**Films with (101) faces that contain boron: work function, surface energy and density of states near the Fermi level**

The table below lists the work function, surface energy and density of states near the Fermi level of 6 films with (101) faces that contain boron, calculated with PBEsol in VASP 6.6.1.

```
crystal       crystal structure   film  work function (eV)  surface energy (J/m²)  DOS within 0.2 eV of the Fermi level (states/eV per atom)
W2B(101)                 I4/mcm  9.0 Å               4.450                   3.68                                                        0.6
Fe2B(101)                I4/mcm  6.4 Å               4.413                   3.15                                                        0.8
Co2B(101)                I4/mcm  4.8 Å               4.886                   3.12                                                        1.3
Ni2B(101)                I4/mcm  6.4 Å               4.979                   2.66                                                        0.7
YB2C2(101)               P4/mbm  7.3 Å               3.486                   2.13                                                        0.3
BaIr2B2(101)             I4/mmm  7.4 Å               4.334                   1.61                                                        0.5
```

On the whole, the density of states near the Fermi level tended to be higher where the work function was larger. W2B(101) and Fe2B(101) went against the tendency. The work function was larger for W2B(101) (4.450 eV) than for Fe2B(101) (4.413 eV), while the density of states near the Fermi level of W2B(101) (0.6 states/eV per atom) was lower than that of Fe2B(101) (0.8 states/eV per atom). The density of states near the Fermi level ranged from 0.3 states/eV per atom for YB2C2(101) to 1.3 states/eV per atom for Co2B(101).